**Crystals that contain antimony: band gaps**

The table lists the band gaps of 10 crystals that contain antimony, calculated with HSE06+D3(BJ) in VASP 6.6.1. The structures had been relaxed beforehand with a different method, PBE. The mean atomic mass is not a calculated result. It follows from the formula.

```
crystal	structure	band gap (eV)	mean atomic mass (u)
Al3SbAsP	P3m1	1.3	51.4
Al3InSbAs3	R3m	1.2	67.8
Al3InSb3As	R3m	1.1	79.5
Al2GaSb3	P3m1	1.1	81.5
GaAgSbCl	R3m	1.2	83.7
In6SbAsP4	C2	0.7	84.1
In3SbAsP	P3m1	0.0	95.4
Sb4Te3S3	C2/m	0.6	96.6
In2SbAs	R3m	0.0	106.6
GaInSb2	P3m1	0.0	107.0
```

The 4 crystals that contain aluminium have a mean band gap of 1.2 eV, the others one of 0.4 eV. Where the band gap is larger, the mean atomic mass tends to be lower. An exception: GaAgSbCl has a larger band gap than Al3InSb3As (1.2 eV against 1.1 eV), and still its mean atomic mass of 83.7 u is higher than that of Al3InSb3As, 79.5 u.